**Calculated defect formation energy, outward shift of the neighbours and maximum shift of a host atom for point defects in crystals that contain nitrogen**

Using SevenNet 0.13.0 at the SevenNet-0 level, we calculated the defect formation energy, outward shift of the neighbours and maximum shift of a host atom of 13 point defects in crystals that contain nitrogen. The values are listed below.

```json
[
  {"crystal": "ZrNbCN", "crystal structure": "R3m", "defect": "C-on-N antisite, cell of 28 atoms", "defect formation energy (eV)": 1.1, "mean outward shift of neighbours (Å)": 0.0, "max. shift of a host atom (Å)": 0.039},
  {"crystal": "ZrN", "crystal structure": "rock salt", "defect": "Zr vacancy, cell of 31 atoms", "defect formation energy (eV)": -0.4, "mean outward shift of neighbours (Å)": 0.1, "max. shift of a host atom (Å)": 0.064},
  {"crystal": "ScAlN2", "crystal structure": "Pmmm", "defect": "Al vacancy, +1.6% biaxial strain in the (100) plane, cell of 63 atoms", "defect formation energy (eV)": 3.0, "mean outward shift of neighbours (Å)": 0.2, "max. shift of a host atom (Å)": 0.307},
  {"crystal": "Ca2NF", "crystal structure": "R-3m", "defect": "Ca vacancy, cell of 27 atoms", "defect formation energy (eV)": 4.1, "mean outward shift of neighbours (Å)": 0.2, "max. shift of a host atom (Å)": 0.311},
  {"crystal": "ZrHf3C2N2", "crystal structure": "P4mm", "defect": "Hf vacancy (site 3 of 3), cell of 31 atoms", "defect formation energy (eV)": 3.7, "mean outward shift of neighbours (Å)": 0.1, "max. shift of a host atom (Å)": 0.111},
  {"crystal": "TiMoN", "crystal structure": "P3m1", "defect": "Ti vacancy, cell of 26 atoms", "defect formation energy (eV)": 4.1, "mean outward shift of neighbours (Å)": 0.1, "max. shift of a host atom (Å)": 0.089},
  {"crystal": "Si2GeN4", "crystal structure": "Imma", "defect": "Si-on-Ge antisite, cell of 28 atoms", "defect formation energy (eV)": -2.6, "mean outward shift of neighbours (Å)": -0.1, "max. shift of a host atom (Å)": 0.073},
  {"crystal": "Al3Ga2InN6", "crystal structure": "P3m1", "defect": "Al vacancy (site 3 of 3), cell of 35 atoms", "defect formation energy (eV)": 8.5, "mean outward shift of neighbours (Å)": 0.3, "max. shift of a host atom (Å)": 0.410},
  {"crystal": "Al2B3PN4", "crystal structure": "Cm", "defect": "N vacancy (next to 2 B), cell of 29 atoms", "defect formation energy (eV)": 3.8, "mean outward shift of neighbours (Å)": 0.3, "max. shift of a host atom (Å)": 0.374},
  {"crystal": "NbN", "crystal structure": "WC type", "defect": "N vacancy, cell of 35 atoms", "defect formation energy (eV)": 1.2, "mean outward shift of neighbours (Å)": 0.0, "max. shift of a host atom (Å)": 0.030},
  {"crystal": "WMoN2", "crystal structure": "Pmc2_1", "defect": "Mo vacancy, cell of 31 atoms", "defect formation energy (eV)": 0.9, "mean outward shift of neighbours (Å)": 0.0, "max. shift of a host atom (Å)": 0.092},
  {"crystal": "Si3N4", "crystal structure": "Fd-3m", "defect": "Si vacancy (4-fold site), cell of 27 atoms", "defect formation energy (eV)": 7.0, "mean outward shift of neighbours (Å)": 0.2, "max. shift of a host atom (Å)": 0.216},
  {"crystal": "Zr3Ti4N7", "crystal structure": "C2/m", "defect": "Zr-on-Ti antisite (site 1 of 2), cell of 42 atoms", "defect formation energy (eV)": 0.2, "mean outward shift of neighbours (Å)": 0.1, "max. shift of a host atom (Å)": 0.064}
]
```

Of the crystals in the table, the Al vacancy in Al3Ga2InN6 has the highest defect formation energy (8.5 eV) and the Si-on-Ge antisite in Si2GeN4 the lowest defect formation energy (-2.6 eV). There is a general tendency for the outward shift of the neighbours to rise with the defect formation energy: a higher defect formation energy mostly goes with a larger outward shift of the neighbours. The Ti vacancy in TiMoN and the Al vacancy in ScAlN2 go against this tendency. The defect formation energy is higher for the Ti vacancy in TiMoN (4.1 eV) than for the Al vacancy in ScAlN2 (3.0 eV), whereas the outward shift of the neighbours of the Ti vacancy in TiMoN, 0.1 Å, is smaller than that of the Al vacancy in ScAlN2, 0.2 Å. Averaged over the 3 crystals that contain aluminium, the defect formation energy is 5.1 eV. The remaining crystals average 1.9 eV. Only neutral defects are included, and the energies assume that atoms are exchanged with the pure elements.